**Overview of volume per atom and formation energy in crystals of space group P6_3/mmc**

VASP calculations at the PBE level provide the volume per atom and formation energy listed here for 12 crystals of space group P6_3/mmc. The column for mean atomic mass is derived from the formula alone.

```json
[
  {"crystal": "TbNiCu8Au2", "mean atomic mass (u)": 93.33, "volume per atom (Å³)": 14.2, "formation energy (eV/atom)": -0.152},
  {"crystal": "Hf2Ni3Ge", "mean atomic mass (u)": 100.95, "volume per atom (Å³)": 14.3, "formation energy (eV/atom)": -0.554},
  {"crystal": "Y10Tl3Fe", "mean atomic mass (u)": 111.29, "volume per atom (Å³)": 28.6, "formation energy (eV/atom)": -0.235},
  {"crystal": "BiF3", "mean atomic mass (u)": 66.49, "volume per atom (Å³)": 13.4, "formation energy (eV/atom)": -2.376},
  {"crystal": "Ta3Cr3Ga5", "mean atomic mass (u)": 95.22, "volume per atom (Å³)": 16.0, "formation energy (eV/atom)": 0.050},
  {"crystal": "HoMn9In2", "mean atomic mass (u)": 74.08, "volume per atom (Å³)": 14.8, "formation energy (eV/atom)": 0.142},
  {"crystal": "PrHfCo5", "mean atomic mass (u)": 87.72, "volume per atom (Å³)": 14.8, "formation energy (eV/atom)": -0.128},
  {"crystal": "Sc2Mn3Si", "mean atomic mass (u)": 47.14, "volume per atom (Å³)": 14.1, "formation energy (eV/atom)": -0.374},
  {"crystal": "NiPtSi", "mean atomic mass (u)": 93.95, "volume per atom (Å³)": 12.9, "formation energy (eV/atom)": -0.459},
  {"crystal": "InN", "mean atomic mass (u)": 64.41, "volume per atom (Å³)": 13.5, "formation energy (eV/atom)": 0.558},
  {"crystal": "CdTe", "mean atomic mass (u)": 120.00, "volume per atom (Å³)": 35.1, "formation energy (eV/atom)": -0.312},
  {"crystal": "Ni2Mo", "mean atomic mass (u)": 71.11, "volume per atom (Å³)": 12.3, "formation energy (eV/atom)": -0.002}
]
```

Volume per atom and mean atomic mass tend to rise together here: a higher mean atomic mass mostly comes with a larger volume per atom. One exception is NiPtSi: its mean atomic mass is higher than that of HoMn9In2 (93.95 u against 74.08 u), yet its volume per atom is smaller (12.9 Å³ against 14.8 Å³). Similarly, the mean atomic mass of Ni2Mo (71.11 u) is higher than that of Sc2Mn3Si (47.14 u), and yet the volume per atom of Ni2Mo, 12.3 Å³, is smaller than the 14.1 Å³ of Sc2Mn3Si.